## Density of states near the Fermi level and Fermi velocity calculated for crystals that contain tantalum

The following table contains density of states near the Fermi level and Fermi velocity for 12 crystals that contain tantalum. The values were calculated with VASP 6.6.1 at the MS2 level. All crystal structures had first been relaxed with PBE before the values were calculated. Unlike the other values, the mean atomic mass follows from the chemical formula.

| crystal | DOS within 0.2 eV of the Fermi level (states/eV per atom) | mean Fermi velocity (×10⁵ m/s) | mean atomic mass (u) |
|---|---|---|---|
| TaW2 (Fmmm) | 0.5 | 7.51 | 182.9 |
| TaAlSiC (R3m) | 0.3 | 6.46 | 62.0 |
| TiTaSi2 (Immm) | 0.4 | 5.67 | 71.2 |
| TaVC2 (R-3m) | 0.4 | 5.04 | 64.0 |
| TaRu (P4/mmm) | 1.0 | 4.91 | 141.0 |
| TaMoN2 (P-6m2) | 0.5 | 4.55 | 76.2 |
| TaNbBiAs (Imm2) | 0.3 | 3.96 | 139.4 |
| TaNbP2 (Imm2) | 0.2 | 3.89 | 84.0 |
| TaNbSbAs (Imm2) | 0.2 | 3.77 | 117.6 |
| TaVSiC (R3m) | 0.9 | 3.52 | 68.0 |
| TaNbAsP (Imm2) | 0.2 | 3.32 | 94.9 |
| TaNbC2 (Imm2) | 0.8 | 3.17 | 74.5 |

The highest Fermi velocity in the table is found for TaW2 (7.51 ×10⁵ m/s), the lowest for TaNbC2 (3.17 ×10⁵ m/s). No clear relation between the density of states near the Fermi level and the Fermi velocity is apparent in this table. A mean Fermi velocity of 3.62 ×10⁵ m/s is found for the 5 crystals that contain niobium, compared with 5.38 ×10⁵ m/s for the remainder.